Computed minimum direct gap, ionisation energy and electron affinity of films that contain cadmium

Here are the minimum direct gap, ionisation energy and electron affinity for 10 films that contain cadmium. All values were calculated with HSE06@PBE, using GPAW. Before these calculations, the structures had been relaxed with r2SCAN.

```
crystal           crystal structure    film  minimum direct gap (eV)  ionisation energy (eV)  electron affinity (eV)
CsCdBr3(10-10)             P6_3/mmc  13.2 Å                    4.170                   6.534                   2.364
MgCdTe2(11-20)                  R3m   4.6 Å                    3.108                   6.138                   3.029
ZnCd2Te3(100)                  Imm2   4.5 Å                    2.809                   5.848                   3.040
MgCdSeS(11-20)                 P3m1   6.3 Å                    3.311                   6.786                   3.475
ZnBeCdSe3(11-20)               P3m1   5.9 Å                    2.907                   6.405                   3.498
Cd5Se2S3(010)                    Cm   4.2 Å                    2.881                   6.492                   3.610
CdHgS2(11-20)                   R3m   4.1 Å                    2.478                   6.371                   3.893
Cd3Se2S(100)                  I-4m2   6.5 Å                    2.312                   6.253                   3.942
Cd2HgTe2S(010)                 Imm2   6.7 Å                    1.467                   5.643                   4.175
CdSe(10-10)                wurtzite  14.9 Å                    1.772                   6.228                   4.456
```

- The minimum direct gap ranges from 1.467 eV for Cd2HgTe2S(010) to 4.170 eV for CsCdBr3(10-10).
- As a rule, a larger electron affinity goes with a smaller minimum direct gap in this table, with some exceptions.
- This does not hold for ZnBeCdSe3(11-20) and ZnCd2Te3(100). Although ZnBeCdSe3(11-20) has a larger electron affinity, 3.498 eV against 3.040 eV, its minimum direct gap of 2.907 eV is larger than the 2.809 eV of ZnCd2Te3(100).